Computed maximum gap near the Fermi level and maximum atomic spin moment of point defects in crystals that contain phosphorus

The following data cover 11 point defects in crystals that contain phosphorus. For each, the table gives the maximum gap near the Fermi level and maximum atomic spin moment, calculated with LDA in CP2K. The crystal structures were relaxed beforehand with PBEsol, a different method from the one used for the values here.

```
crystal      crystal structure                                                                      defect  max. gap near the Fermi level (eV)  max. spin moment of an atom (μB)
GaAlP2                      Cm                                  Ga vacancy (site 2 of 2), cell of 31 atoms                                 1.3                              0.38
Al2AsP                     R3m      As vacancy, +1.2% biaxial strain in the (0001) plane, cell of 27 atoms                                 1.4                              0.31
AlPO4                      I-4  Cu interstitial, −1.5% biaxial strain in the (001) plane, cell of 49 atoms                                 1.3                              0.83
InPS4                       C2                             5% As, +0.75% biaxial strain in the (100) plane                                 1.2                              0.75
PH4F                    P6_3mc                                                  Se-doped, cell of 36 atoms                                 5.6                              0.90
GaInP2                     R3m                  In-on-P antisite (next to 1 Ga and 3 In), cell of 28 atoms                                 0.5                              0.00
TlPF6                     R-3m          Pb-doped, −1% biaxial strain in the (0001) plane, cell of 32 atoms                                 4.6                              0.98
AlGaAsP                   Pmm2                                           As interstitial, cell of 33 atoms                                 0.5                              0.30
Al2GaP3                   P3m1                                          P-on-Ga antisite, cell of 24 atoms                                 0.4                              0.00
Al3GaSbAs2P                 Pm                                          Ga-on-P antisite, cell of 32 atoms                                 0.3                              0.02
Ga2AsP                   P-4m2                                            P interstitial, cell of 33 atoms                                 0.3                              0.27
```

- The maximum atomic spin moment and the maximum gap near the Fermi level tend to go together here. Where the maximum atomic spin moment is larger, the maximum gap near the Fermi level is mostly larger as well.
- The P interstitial in Ga2AsP and the In-on-P antisite in GaInP2 show an exception. The maximum atomic spin moment is larger for the P interstitial in Ga2AsP (0.27 μB, against 0.00 μB for the In-on-P antisite in GaInP2), yet the maximum gap near the Fermi level of the P interstitial in Ga2AsP is smaller: 0.3 eV against 0.5 eV.
- Averaged over the 6 crystals that contain gallium, the maximum atomic spin moment is 0.16 μB, compared with 0.75 μB for the rest.